## Results on volume per atom and density for crystals of two elements

For 6 crystals of two elements, volume per atom and density were calculated with ABACUS 3.10.1 at the M06-L level, and the results are collected below. As for the mean atomic mass, it is given by the formula rather than computed.

| crystal | structure | volume per atom (Å³) | density (g/cm³) | mean atomic mass (u) |
|---|---|---|---|---|
| GaP | zinc blende | 20.2 | 4.1 | 50.3 |
| ZnSe | zinc blende | 23.2 | 5.2 | 72.2 |
| MgO | rock salt | 9.7 | 3.5 | 20.2 |
| InP | zinc blende | 26.1 | 4.6 | 72.9 |
| NaCl | rock salt | 23.6 | 2.1 | 29.2 |
| SnSe2 | CdI2 type | 27.1 | 5.7 | 92.2 |

Among these crystals, SnSe2 has the largest volume per atom (27.1 Å³) and MgO the smallest (9.7 Å³). Crystals with a higher mean atomic mass mostly have a larger volume per atom as well, though not in every case. For GaP and NaCl, things go the other way: GaP leads in mean atomic mass with 50.3 u against 29.2 u, but its volume per atom is smaller, at 20.2 Å³ compared with 23.6 Å³.